Computed mean nearest-neighbour distances of crystals of two elements

Calculations with PBEsol in SIESTA supplied the mean nearest-neighbour distances shown for the 13 crystals of two elements in this table. The column of mean atomic masses is derived from the formulas and is independent of the calculations.

| crystal | mean nearest-neighbour distance (Å) | mean atomic mass (u) |
|---|---|---|
| Ta3Ru (Cmcm) | 2.7625 | 161.0 |
| TlS (I4/mcm) | 2.7769 | 118.2 |
| ZrSb2 (Fddd) | 3.0787 | 111.6 |
| BaSe (rock salt) | 3.2818 | 108.2 |
| Ta2Al3 (I4/mmm) | 2.7985 | 88.6 |
| Sn3P4 (P6_3/m) | 2.5423 | 68.6 |
| HfB2 (P6/mmm) | 2.0390 | 66.7 |
| NaBr (rock salt) | 2.9696 | 51.4 |
| GaN (NiAs type) | 2.1441 | 41.9 |
| ZnO (R3m) | 1.9624 | 40.7 |
| TiS2 (Fd-3m) | 2.4143 | 37.3 |
| NiB (Pnma) | 1.9529 | 34.8 |
| SiC (NiAs type) | 2.0394 | 20.0 |

At 3.2818 Å, the mean nearest-neighbour distance of BaSe is the largest listed, whereas that of NiB, at 1.9529 Å, is the smallest. As a rule, though with exceptions, a crystal whose mean nearest-neighbour distance is larger also has a higher mean atomic mass. Compare BaSe with Ta3Ru. The former has the larger mean nearest-neighbour distance, 3.2818 Å against 2.7625 Å, but its mean atomic mass is lower, 108.2 u against 161.0 u. TiS2 and HfB2 likewise run against the tendency, since TiS2 combines the larger mean nearest-neighbour distance of the two, 2.4143 Å versus 2.0390 Å, with a mean atomic mass of 37.3 u that is lower than the 66.7 u found for HfB2. Although Ta3Ru and Ta2Al3 are almost equal in mean nearest-neighbour distance (2.7625 Å and 2.7985 Å), they differ markedly in mean atomic mass (161.0 u and 88.6 u).